# Computed formation energy, elastic constant C11 and elastic constant C44 of crystals that contain nickel

Listed below are 10 crystals that contain nickel together with their formation energy, elastic constant C11 and elastic constant C44. The values come from MACE-MPA-0 calculations performed in MACE. Unlike the other columns, the mean atomic mass is obtained from the formula rather than from the calculations.

| crystal | mean atomic mass (u) | formation energy (eV/atom) | C11 (GPa) | C44 (GPa) |
|---|---|---|---|---|
| NiIrRu2 (I4/mmm) | 113 | 0.0662 | 474.51 | 215.19 |
| Ni4Re (I4/m) | 84 | -0.0347 | 377.01 | 157.20 |
| Fe2Ni2Pt (R-3m) | 85 | -0.0075 | 301.44 | 62.41 |
| CoNi3Cu4 (R3m) | 61 | 0.0437 | 296.83 | 57.71 |
| NiIr4Si10 (I4/m) | 74 | -0.4876 | 218.73 | 41.93 |
| AlGa8Ni6 (R-3) | 62 | -0.4345 | 206.55 | 60.66 |
| Fe2Ni3Au3 (P-4m2) | 110 | 0.1147 | 197.05 | 67.71 |
| Ni6Sn2P (P-62m) | 69 | -0.2655 | 188.58 | 34.35 |
| GaNiPtRe (F-43m) | 127 | 0.1305 | 175.17 | 46.42 |
| Ni2Cu3AgSn2 (R3m) | 82 | 0.0507 | 159.56 | 10.97 |

The elastic constants C44 range from 10.97 GPa for Ni2Cu3AgSn2 to 215.19 GPa for NiIrRu2. Crystals with a higher elastic constant C44 tend to have a higher elastic constant C11 as well, although the trend is not without exceptions. One departure concerns Fe2Ni3Au3 and CoNi3Cu4. The elastic constant C44 is 67.71 GPa for Fe2Ni3Au3 and 57.71 GPa for CoNi3Cu4, while the elastic constant C11 is 197.05 GPa and 296.83 GPa respectively, so the elastic constant C11 of Fe2Ni3Au3 is lower despite the higher elastic constant C44.